## Defect formation energy and outward shift of the neighbours for a set of arsenic vacancies

Below are the defect formation energy and outward shift of the neighbours of 11 arsenic vacancies. The values come from MACE-MPA-0 calculations done in MACE, not from measurement.

<table>
<tr><th>crystal</th><th>crystal structure</th><th>defect</th><th>defect formation energy (eV)</th><th>mean outward shift of neighbours (Å)</th></tr>
<tr><td>EuAgAs</td><td>P6_3/mmc</td><td>As vacancy, cell of 23 atoms</td><td>2.448</td><td>-0.84</td></tr>
<tr><td>Ga2SbAs</td><td>R3m</td><td>As vacancy, cell of 27 atoms</td><td>1.978</td><td>-0.65</td></tr>
<tr><td>GaInAs2</td><td>R3m</td><td>As vacancy (next to 1 Ga and 3 In), cell of 27 atoms</td><td>1.583</td><td>-0.48</td></tr>
<tr><td>Al5Sb3As2</td><td>I-4m2</td><td>As vacancy, cell of 29 atoms</td><td>3.321</td><td>-0.45</td></tr>
<tr><td>Ga3InSb2As2</td><td>Pm</td><td>As vacancy (next to 3 Ga and 1 In), cell of 31 atoms</td><td>1.375</td><td>-0.43</td></tr>
<tr><td>Ga4SbAs3</td><td>R3m</td><td>As vacancy (site 2 of 3), cell of 31 atoms</td><td>2.583</td><td>-0.42</td></tr>
<tr><td>AlIn2As2P</td><td>Cm</td><td>As vacancy (next to 1 Al and 3 In), cell of 35 atoms</td><td>2.344</td><td>-0.40</td></tr>
<tr><td>Ga4AsN3</td><td>P-43m</td><td>As vacancy, cell of 31 atoms</td><td>0.320</td><td>-0.31</td></tr>
<tr><td>SrSn2As2</td><td>R-3m</td><td>As vacancy, +1.6% biaxial strain in the (0001) plane, cell of 34 atoms</td><td>1.816</td><td>-0.05</td></tr>
<tr><td>RuSbAs</td><td>Pmn2_1</td><td>As vacancy, −1% biaxial strain in the (010) plane, cell of 23 atoms</td><td>3.172</td><td>0.01</td></tr>
<tr><td>ZrAs</td><td>rock salt</td><td>As vacancy, cell of 31 atoms</td><td>0.473</td><td>0.05</td></tr>
</table>

For these crystals, knowing the outward shift of the neighbours tells you little about the defect formation energy. Averaged over the 5 crystals that contain antimony, the defect formation energy is 2.486 eV. For the rest it is 1.497 eV. The defects are neutral, and their energies are for atoms exchanged with the pure elements.